Band gap and surface energy for a set of films with (11-20) faces that contain nitrogen

r2SCAN calculations performed in GPAW provide the band gap and surface energy of the 19 films with (11-20) faces that contain nitrogen collected here.

| crystal | crystal structure | film | band gap (eV) | surface energy (J/m²) |
|---|---|---|---|---|
| NaCNO(11-20) | R3m | 6.9 Å | 5.2 | 0.3 |
| Al3AsPN(11-20) | P3m1 | 3.7 Å | 2.1 | 0.3 |
| CaCN2(11-20) | R-3m | 7.4 Å | 3.4 | 0.7 |
| Ca2N(11-20) | R-3m | 5.3 Å | 0.0 | 1.0 |
| Al2InPN2(11-20) | P3m1 | 5.2 Å | 0.8 | 1.1 |
| HfMoN2(11-20) | P-6m2 | 7.2 Å | 0.0 | 1.3 |
| MgGeN2(11-20) | R3m | 4.8 Å | 1.0 | 1.5 |
| V2SiS2N2(11-20) | P-6m2 | 4.5 Å | 0.0 | 1.5 |
| NaTaN2(11-20) | R-3m | 9.3 Å | 1.9 | 1.6 |
| InN(11-20) | wurtzite | 5.4 Å | 0.6 | 1.6 |
| MgReN2(11-20) | P6_3/mmc | 5.8 Å | 0.0 | 1.6 |
| Ta2CN(11-20) | P3m1 | 9.7 Å | 0.0 | 1.6 |
| WMoN2(11-20) | P-6m2 | 8.5 Å | 0.0 | 1.9 |
| MoN(11-20) | WC type | 4.3 Å | 0.0 | 2.2 |
| ZrTiN2(11-20) | P-6m2 | 9.1 Å | 0.0 | 2.5 |
| ZrHfN2(11-20) | P-6m2 | 9.4 Å | 0.0 | 2.6 |
| NbAlN2(11-20) | R-3m | 4.3 Å | 0.0 | 2.9 |
| TiAlN2(11-20) | R-3m | 8.7 Å | 0.0 | 3.1 |
| Hf2TiCN2(11-20) | P3m1 | 9.5 Å | 0.0 | 3.2 |

A higher surface energy is, for most entries, accompanied by a smaller band gap. One exception concerns NaTaN2(11-20) and Ca2N(11-20). The surface energy is higher for NaTaN2(11-20) (1.6 J/m²) than for Ca2N(11-20) (1.0 J/m²), whereas the band gap is larger for NaTaN2(11-20) (1.9 eV) than for Ca2N(11-20) (0.0 eV).